Results for crystals that contain carbon: volume per atom and density

For 7 crystals that contain carbon, the volume per atom and density were computed with Quantum ESPRESSO using PBE. The values are collected in the table below. As for the mean atomic mass, it follows from the formula alone and is not a product of the calculations.

| crystal | structure | volume per atom (Å³) | density (g/cm³) | mean atomic mass (u) |
|---|---|---|---|---|
| Cr6Cu2CN | Fm-3m | 10.98 | 7.034 | 46.5 |
| BaCd2SeC | P3m1 | 24.39 | 6.171 | 90.6 |
| LaZn2PC | P4mm | 18.58 | 5.590 | 62.5 |
| Ti4CN3 | R-3m | 9.72 | 5.241 | 30.7 |
| SiGeSn2C2N8 | Pm | 11.41 | 4.931 | 33.9 |
| NbSi5Ge3C3 | P3m1 | 15.98 | 4.220 | 40.6 |
| Ti8Al4CN3 | P-3m1 | 13.42 | 4.215 | 34.1 |

Where the volume per atom is larger, the mean atomic mass is usually higher too. A comparison of Ti8Al4CN3 with Cr6Cu2CN runs the other way. With 13.42 Å³ against 10.98 Å³, the volume per atom of Ti8Al4CN3 is larger, while its mean atomic mass, 34.1 u against 46.5 u, is lower.

No crystal in the table exceeds BaCd2SeC in volume per atom (24.39 Å³), and none falls below Ti4CN3 (9.72 Å³). Averaged over the 4 crystals that contain nitrogen, the volume per atom is 11.38 Å³, whereas the others average 19.65 Å³.